The lattice parameter a and formation energy of 9 crystals of the CsCl type were calculated with UPET 0.3.1 at the PET-OMat-S level and are collected in the table.

```
crystal  a (Å)  formation energy (eV/atom)
YSb      3.803                       -0.82
TmHg     3.674                       -0.48
MgTi     3.352                        0.24
AgPt     3.217                        0.16
TaSi     3.153                       -0.08
LiMn     3.079                        0.46
PtSi     3.075                       -0.21
PdSi     3.056                       -0.28
NiSi     2.823                       -0.28
```

Across these crystals, the lattice parameter a shows no clear trend with the formation energy. The series NiSi 2.823 Å, PdSi 3.056 Å, PtSi 3.075 Å changes one element down a group, and the lattice parameter a increases each time. Averaged over the 4 crystals that contain silicon, the lattice parameter a is 3.027 Å. For the others it is 3.425 Å.